Calculated values of defect formation energy, outward shift of the neighbours and maximum gap near the Fermi level are tabulated for 13 point defects in crystals that contain nitrogen. The method is LDA and the unnamed program.

```
crystal          crystal structure                                                                defect  defect formation energy (eV)  mean outward shift of neighbours (Å)  max. gap near the Fermi level (eV)
Sc3Al3GaIn4BN12                 P3                             N vacancy (site 1 of 8), cell of 23 atoms                         4.370                                  0.50                                0.69
Al2GaInN4                      I-4                                   In-on-Ga antisite, cell of 40 atoms                         1.313                                  0.16                                2.19
Sc2InN3                      P-3m1  Sc vacancy, +3% biaxial strain in the (0001) plane, cell of 23 atoms                         9.651                                  0.15                                1.43
Hf3Ti3N4O6                    Amm2             Hf-on-Ti antisite (next to 3 N and 3 O), cell of 48 atoms                        −0.967                                  0.07                                1.97
Sc3AlN4                       Cmmm                   N vacancy (next to 1 Al and 5 Sc), cell of 31 atoms                         3.932                                  0.06                                0.29
Sc3InN4                       Pmmm                             N vacancy (site 2 of 3), cell of 31 atoms                         2.645                                  0.03                                0.26
Si3Ge3N8                      Imm2                             N vacancy (site 2 of 4), cell of 27 atoms                         3.604                                  0.01                                1.40
ScAlN2                        P3m1                                          Sc vacancy, cell of 35 atoms                        10.717                                  0.00                                2.67
Y2ScAlN4                      R-3m                                   Al-on-Sc antisite, cell of 32 atoms                         2.565                                 −0.04                                0.24
Si5GeN8                        I-4                   N vacancy (next to 1 Ge and 2 Si), cell of 27 atoms                         4.678                                 −0.09                                1.39
HfSi2GeSn2N8                    Pm                             N vacancy (site 5 of 8), cell of 27 atoms                         2.081                                 −0.10                                0.53
Al5GaAs3P2N                     Cm                            As vacancy (site 1 of 3), cell of 35 atoms                         2.507                                 −0.27                                0.59
CaCN2                         R-3m                                           C vacancy, cell of 51 atoms                         3.276                                 −0.59                                2.05
```

No clear link between the defect formation energy and the maximum gap near the Fermi level can be seen here. The extremes of maximum gap near the Fermi level are the Sc vacancy in ScAlN2 with 2.67 eV and the Al-on-Sc antisite in Y2ScAlN4 with 0.24 eV.

All defects are taken as neutral, with energies referred to the pure elements for the atoms exchanged.